The table below gives work function and density of states near the Fermi level for 17 films that contain palladium, all calculated with r2SCAN using the unnamed plane-wave code.

```
crystal	crystal structure	film	work function (eV)	DOS within 0.2 eV of the Fermi level (states/eV per atom)
CoPdO2(10-10)	R-3m	4.1 Å	5.82	0.8
PdPt2(110)	I4/mmm	5.9 Å	5.46	1.8
PdPtGe2(100)	Pmn2_1	3.7 Å	5.07	0.4
NiPd2IrGe2(010)	P2_1/m	5.7 Å	4.87	0.5
ZnPd(101)	–	9 Å, Zn at the surface	4.68	0.3
Ni2Pd3PtSi3(010)	Amm2	5.3 Å	4.64	0.3
ZnHgPd2(101)	–	9 Å, Hg at the surface	4.62	0.3
AlPd(110)	P2_13	13.7 Å	4.61	0.3
InPd2Sb(100)	–	8 Å, In at the surface	4.48	0.4
ZrPd7As2(100)	I4/mmm	6.1 Å	4.46	0.6
Pd3P(010)	Pnma	11.1 Å	4.41	0.3
Ti2PdSi2Ge(010)	–	9 Å, Pd at the surface	4.29	0.7
ScZnPd(100)	Cmcm	4.3 Å	3.98	0.7
BaPdSiGe2(100)	I4mm	9.0 Å	3.62	0.4
Hf3CoPd2Ge3(010)	Amm2	5.9 Å	3.57	0.7
Ti2Pd(101)	I4/mmm	8.8 Å	3.25	1.0
Ba2PdO3(100)	Immm	5.8 Å	2.91	0.5
```

Of all entries, CoPdO2(10-10) has the largest work function, at 5.82 eV, and Ba2PdO3(100) has the smallest, at 2.91 eV. Between work function and density of states near the Fermi level there is no clear pattern in this table. For the crystals that contain platinum, 3 in all, the work function averages 5.06 eV. For the remaining ones it averages 4.25 eV.